**Computed outward shift of the neighbours and gap between filled and empty levels of selected sulfur vacancies in crystals that contain sulfur**

Listed below are the outward shift of the neighbours and gap between filled and empty levels of 10 sulfur vacancies in crystals that contain sulfur. All values were calculated at the r2SCAN level, with VASP used throughout.

```
crystal,crystal structure,defect,mean outward shift of neighbours (Å),gap between filled and empty levels (eV)
Zr2HfS6,P-3m1,"S vacancy (next to 3 S and 4 Zr), cell of 35 atoms",-0.161,0.0
SrBiS2F,–,"S vacancy (5-fold site), sheet, cell of 19 atoms",-0.854,0.0
CoSbS,P2_13,"S vacancy, cell of 23 atoms",-0.033,0.3
Hf2Sn2TeS7,Cm,"S vacancy (site 3 of 5), cell of 23 atoms",0.114,0.6
Cd3TeSeS,P3m1,"S vacancy, cell of 23 atoms",-0.216,0.6
WTeS,–,"S vacancy, sheet, cell of 35 atoms",-0.033,0.9
Zn3Be2SeS4,R3m,"S vacancy (site 4 of 4), cell of 39 atoms",-0.224,1.2
Zn2TeS,R3m,"S vacancy, cell of 27 atoms",0.064,1.3
MgS,rock salt,"S vacancy, cell of 53 atoms",-0.071,1.7
Mg3Zn5S8,Pm,"S vacancy (site 6 of 8), cell of 31 atoms",-0.164,2.0
```

The outward shift of the neighbours of the S vacancy in Zr2HfS6, −0.161 Å, is close to that of the S vacancy in Mg3Zn5S8, −0.164 Å. The gap between filled and empty levels, however, is 0.0 eV for the S vacancy in Zr2HfS6 and 2.0 eV for the S vacancy in Mg3Zn5S8. From the values obtained, no clear connection between the outward shift of the neighbours and the gap between filled and empty levels is found. Averaged over the 3 crystals that contain zinc, the gap between filled and empty levels is 1.5 eV. For the remaining crystals, the average is 0.6 eV.